# Calculated gap between filled and empty levels and maximum atomic spin moment of point defects in crystals that contain boron

What follows are 15 point defects in crystals that contain boron with their gap between filled and empty levels and maximum atomic spin moment. Every value comes from our own r2SCAN calculations in VASP 6.6.1. We did not relax the structures again here. They come from an earlier relaxation with PBE.

\begin{tabular}{lrrrr}
\hline
crystal & crystal structure & defect & gap between filled and empty levels (eV) & max. spin moment of an atom (μB) \\
\hline
BN & wurtzite & H interstitial, cell of 37 atoms & 1.93 & 0.366 \\
Mg2B2O5 & P-1 & 10\% N & 1.73 & 0.603 \\
GaBO3 & R-3c & 16.7\% N & 1.66 & 0.610 \\
Sr2MgB2O6 & C2/m & 25\% Ge & 0.94 & 0.292 \\
AlB5N6 & P31m & B vacancy (site 2 of 2), cell of 35 atoms & 0.91 & 0.523 \\
Al5BN6 & R3 & N vacancy (site 4 of 4), cell of 47 atoms & 0.87 & 0.107 \\
AlGaB4N6 & P3m1 & Pb-doped, cell of 48 atoms & 0.82 & 0.338 \\
AlBN2 & P3m1 & Pb-doped, cell of 36 atoms & 0.61 & 0.290 \\
YFe3B4O12 & R32 & 8.33\% N & 0.58 & 4.195 \\
AlBSbAs & R3m & H interstitial, cell of 29 atoms & 0.38 & 0.269 \\
BPO4 & I-4 & Sn-doped, cell of 30 atoms & 0.02 & 0.147 \\
B2SbAs & P-4m2 & Sb vacancy, cell of 31 atoms & 0.00 & 0.196 \\
CaPtB2O6 & R-3 & Sb-doped, cell of 40 atoms & 0.00 & 0.197 \\
Ca3BN3 & P4/mmm & N vacancy (5-fold site), cell of 27 atoms & 0.00 & 0.092 \\
Al3B3AsP5 & Pmm2 & P vacancy (site 2 of 3), cell of 23 atoms & 0.00 & 0.166 \\
\hline
\end{tabular}

- If you sort by gap between filled and empty levels, you will see the maximum atomic spin moment climb along with it for most of the crystals, though not for every one.
- Take Sr2MgB2O6 with 25% Ge (gap between filled and empty levels 0.94 eV, maximum atomic spin moment 0.292 μB) and YFe3B4O12 with 8.33% N (gap between filled and empty levels 0.58 eV, maximum atomic spin moment 4.195 μB). The first has the larger gap between filled and empty levels, but its maximum atomic spin moment is smaller, which goes against the trend.
- The N vacancy in Al5BN6 and the H interstitial in AlBSbAs are another exception: the N vacancy in Al5BN6 has the larger gap between filled and empty levels (0.87 eV against 0.38 eV), yet its maximum atomic spin moment is smaller (0.107 μB against 0.269 μB).
- No crystal in the table has a maximum atomic spin moment above that of YFe3B4O12 with 8.33% N (4.195 μB) or below that of the N vacancy in Ca3BN3 (0.092 μB).